Here are the effective hole masses of 8 crystals of space group R3 that contain oxygen, as obtained from LDA calculations with GPAW 26.7.0. All geometries come from an earlier relaxation with PBEsol. The mean atomic mass is not a calculated result. It follows directly from the chemical formula.

| crystal | mean atomic mass (u) | hole mass (mₑ) |
|---|---|---|
| LiHgAs3O6 | 48.03 | 1.5 |
| MgCdSn2O6 | 47.01 | 2.2 |
| Zn2GeSnO6 | 41.81 | 2.4 |
| Li2TaNbO6 | 38.37 | 2.1 |
| Y2ScAlO6 | 34.57 | 1.8 |
| ScAl2InO6 | 30.97 | 1.6 |
| Sc2AlGaO6 | 28.26 | 1.6 |
| Mg2SiGeO6 | 24.53 | 2.2 |

There is no clear trend between the effective hole mass and the mean atomic mass here. For the 3 crystals that contain scandium, the mean effective hole mass comes to 1.7 mₑ, compared with 2.1 mₑ for all other entries. LiHgAs3O6 sits at the low end with an effective hole mass of 1.5 mₑ, and Zn2GeSnO6 at the high end with 2.4 mₑ.